In this section we compare 13 crystals of two elements. With PBE in VASP 6.6.1, we calculate their density and volume per atom, which the table lists. The formula of each crystal fixes its mean atomic mass, so this column is not a result of the calculations.

```
crystal   structure  density (g/cm³)  mean atomic mass (u)  volume per atom (Å³)
SiB5         I4/mmm            2.553                 13.69                   8.9
CsH5          P-6m2            2.457                 22.99                  15.5
Al6O         I4/mmm            2.407                 25.41                  17.5
GaSi2        P6_3mc            3.759                 41.96                  18.5
Mn3P2         Pm-3m            4.754                 45.35                  15.8
WC4           P-6m2            7.535                 46.38                  10.2
Zr2Si3        P-6m2            4.819                 53.34                  18.4
WS3      Cu3Au type            7.698                 70.00                  15.1
Rb3Cl        I4/mmm            1.995                 72.96                  60.7
GeSe2      P6_3/mmc            5.675                 76.86                  22.5
AlRh2        P6/mmm            8.808                 77.60                  14.6
Ge2Sb     CdI2 type            6.415                 89.01                  23.0
NbTe      CsCl type            9.086                110.25                  20.1
```

As a rule, the table shows a higher mean atomic mass for crystals whose density is higher. Compared with Rb3Cl, GaSi2 goes against the trend. It has a higher density, 3.759 g/cm³ instead of 1.995 g/cm³, and still its mean atomic mass of 41.96 u is lower than the 72.96 u of Rb3Cl.

In Rb3Cl the atoms are heavier than in GaSi2, but they also have more room, at 60.7 Å³ per atom against 18.5 Å³. Density is mean atomic mass divided by volume per atom, so the larger volume makes Rb3Cl the less dense of the two. NbTe has the highest density in the table (9.086 g/cm³), and Rb3Cl has the lowest density (1.995 g/cm³).